For 13 point defects in crystals that contain nickel, the table lists distance to the site's neighbours, change in volume per atom and density of states near the Fermi level as calculated at the PBE level in VASP.

| crystal | crystal structure | defect | mean distance to neighbours (Å) | change in volume (%) | DOS within 0.4 eV of the Fermi level (states/eV per atom) |
|---|---|---|---|---|---|
| TaAl2Ni | I-4m2 | Zn-doped, cell of 36 atoms | 2.81 | 0.82 | 0.7 |
| Al3Ni | Pnma | 4.17% Ga | 2.75 | 0.22 | 0.3 |
| Ni8Si3Ge | Pm | 12.5% Au | 2.72 | 6.83 | 0.4 |
| Ni2Ge | P6_3/mmc | 16.7% Cd | 2.65 | 2.84 | 0.6 |
| Al2CoNi | P4/mmm | 12.5% Au | 2.61 | 2.40 | 0.5 |
| Fe2Co3Ni3 | Pmmm | 16.7% Mn | 2.54 | 1.36 | 1.0 |
| NiPt4Si5 | P3m1 | 20% Al | 2.53 | 0.36 | 0.4 |
| Ni | fcc | Zn-doped, cell of 27 atoms | 2.51 | 0.73 | 1.5 |
| CoNi2Si6 | P-3m1 | 4.17% In | 2.49 | 2.10 | 0.2 |
| NiS | NiAs type | Se-doped, cell of 36 atoms | 2.48 | 0.88 | 0.8 |
| Ni3S4 | Fd-3m | 16.7% Ga | 2.41 | 4.16 | 0.6 |
| Co3NiSi8 | Pm-3m | Al-doped, cell of 24 atoms | 2.38 | 0.94 | 0.3 |
| LiNiO2 | I4_1/amd | Mg-doped, cell of 32 atoms | 2.03 | 1.30 | 0.4 |

There is no evident tendency linking distance to the site's neighbours and density of states near the Fermi level among these entries.